# Exercise: electron affinity, band gap and ionisation energy across films with (100) faces

The table below lists the calculated electron affinity, band gap and ionisation energy of 15 films with (100) faces, obtained with rSCAN in VASP 6.6.1. These values were computed on structures relaxed beforehand with PBE.

| crystal | crystal structure | film | electron affinity (eV) | band gap (eV) | ionisation energy (eV) |
|---|---|---|---|---|---|
| ZrO2(100) | I4_1/amd | 10.1 Å | 2.68 | 4.17 | 6.85 |
| Pb5Se4S(100) | Immm | 8.7 Å | 3.65 | 1.37 | 5.01 |
| Al2InAs2P(100) | Imm2 | 4.1 Å | 3.68 | 2.17 | 5.85 |
| Al3SbAs2(100) | I-4m2 | 4.2 Å | 3.72 | 1.68 | 5.40 |
| ZrTiO4(100) | – | 8 Å, O at the surface | 3.92 | 3.28 | 7.19 |
| HfTiO4(100) | I-4m2 | 7.8 Å | 3.93 | 3.31 | 7.25 |
| Ga3In2As5(100) | Imm2 | 8.4 Å | 4.00 | 1.24 | 5.24 |
| Al2Ga3As5(100) | Imm2 | 8.1 Å | 4.04 | 1.41 | 5.45 |
| Al3Ga2As5(100) | I-4m2 | 8.1 Å | 4.12 | 1.42 | 5.54 |
| MgHg2Te2Se(100) | I-4m2 | 4.6 Å | 4.25 | 1.46 | 5.70 |
| PrClO(100) | P4/nmm | 4.0 Å | 4.25 | 1.07 | 5.32 |
| Zr2Ti2SeO7(100) | – | 8 Å, Se at the surface | 4.60 | 2.77 | 7.37 |
| RuTeSe(100) | Pmn2_1 | 9.9 Å | 4.93 | 0.17 | 5.11 |
| SiGeO4(100) | Cmmm | 12.3 Å | 5.34 | 3.18 | 8.52 |
| SnSiO4(100) | P2_1 | 9.3 Å | 5.60 | 2.98 | 8.58 |

At the top of the range stands SnSiO4(100), with an ionisation energy of 8.58 eV. At the bottom stands Pb5Se4S(100), with 5.01 eV. Next, set band gap against ionisation energy. On the whole, the crystals with a larger band gap are those with a higher ionisation energy. Against the tendency, ZrO2(100) combines a larger band gap than SnSiO4(100) (4.17 eV against 2.98 eV) with an ionisation energy that is lower (6.85 eV against 8.58 eV).